**Computed values of density and effective electron mass for crystals that contain selenium**

Using r2SCAN+D3(BJ) in VASP, the density and effective electron mass were calculated for 9 crystals that contain selenium, and these values make up the table below. The mean atomic mass in the table is not a result of the calculations, since it follows directly from the chemical formula.

| crystal | density (g/cm³) | mean atomic mass (u) | electron mass (mₑ) |
|---|---|---|---|
| ZrTiSe2S2 (P3m1) | 4.5 | 60 | 0.8 |
| W3MoTe2Se5S (Pm) | 8.5 | 111 | 0.7 |
| Hf2Se3S (P-3m1) | 7.1 | 104 | 0.5 |
| Bi4Se3SCl4 (Pm) | 6.2 | 104 | 0.4 |
| HfPtSe4 (P2/m) | 8.2 | 115 | 0.3 |
| GaInSeS (R3m) | 4.8 | 74 | 0.2 |
| Bi2TeSe2 (R-3m) | 7.6 | 141 | 0.2 |
| Sb2TeSe2 (R-3m) | 6.1 | 106 | 0.1 |
| Ga4Tl4Se7S (P3m1) | 6.4 | 105 | 0.1 |

Of all the crystals in the table, W3MoTe2Se5S has the highest density at 8.5 g/cm³, while ZrTiSe2S2 has the lowest density at 4.5 g/cm³. There is a tendency in the table for a higher mean atomic mass to go together with a higher density, even if not every crystal fits it.

One exception can be seen when comparing Sb2TeSe2 with Hf2Se3S. Although Sb2TeSe2 has the higher mean atomic mass (106 u against 104 u), its density of 6.1 g/cm³ is lower than that of Hf2Se3S, which is 7.1 g/cm³. Since the atoms of Sb2TeSe2 take up more room than those of Hf2Se3S (28.77 Å³ against 24.44 Å³), it ends up less dense despite its heavier atoms. Density being mean atomic mass over volume per atom, this difference in volume accounts for the result. Among the 3 crystals that contain tellurium, the density averages 7.4 g/cm³, whereas the other crystals average 6.2 g/cm³.